Maximum atomic spin moments for a set of crystals of space group P6/mmm

VASP calculations with r2SCAN+rVV10 gave the maximum atomic spin moments of the 7 crystals of space group P6/mmm in the table. Before the property calculations, each structure was relaxed with PBE. Unlike the other columns, the mean atomic mass is fixed by the formula alone.

```
crystal	max. spin moment of an atom (μB)	mean atomic mass (u)
KCo2Hg9	1.82	164
KFe2Hg9	3.02	163
LaRu3Sn2	0.62	113
FeCoSn2	2.55	88
Gd2O3	6.76	72
LaCo5	1.76	72
CrMoB4	2.38	32
```

The largest maximum atomic spin moment belongs to Gd2O3, at 6.76 μB, and the smallest maximum atomic spin moment to LaRu3Sn2, at 0.62 μB. No consistent trend links mean atomic mass and maximum atomic spin moment in these data.